# Calculated band gap and volume per atom of crystals of space group Pmn2_1 that contain lead

The table lists the band gap and volume per atom of 9 crystals of space group Pmn2_1 that contain lead. All values were calculated with PBE in Quantum ESPRESSO 7.5. Keep in mind that calculations of this kind cannot tell us whether every crystal here can be made. Some are known only on paper.

<table>
<tr><th>crystal</th><th>band gap (eV)</th><th>volume per atom (Å³)</th></tr>
<tr><td>Hf2SiPb</td><td>0.0</td><td>21.2</td></tr>
<tr><td>CsTlPb2Br6</td><td>2.8</td><td>38.5</td></tr>
<tr><td>CdPbSe2</td><td>1.0</td><td>29.3</td></tr>
<tr><td>CdPbS2</td><td>1.5</td><td>27.2</td></tr>
<tr><td>Pt2GePb</td><td>0.0</td><td>19.4</td></tr>
<tr><td>CdPbTe2</td><td>0.5</td><td>34.8</td></tr>
<tr><td>Sc2ZrPbO6</td><td>3.1</td><td>12.8</td></tr>
<tr><td>Zr2SiPb</td><td>0.0</td><td>21.5</td></tr>
<tr><td>Sc2HfPbO6</td><td>3.2</td><td>12.7</td></tr>
</table>

In this table, knowing the volume per atom does not tell us much about the band gap. The series CdPbS2 1.5 eV, CdPbSe2 1.0 eV, CdPbTe2 0.5 eV changes one element down a group. The band gap decreases at each step.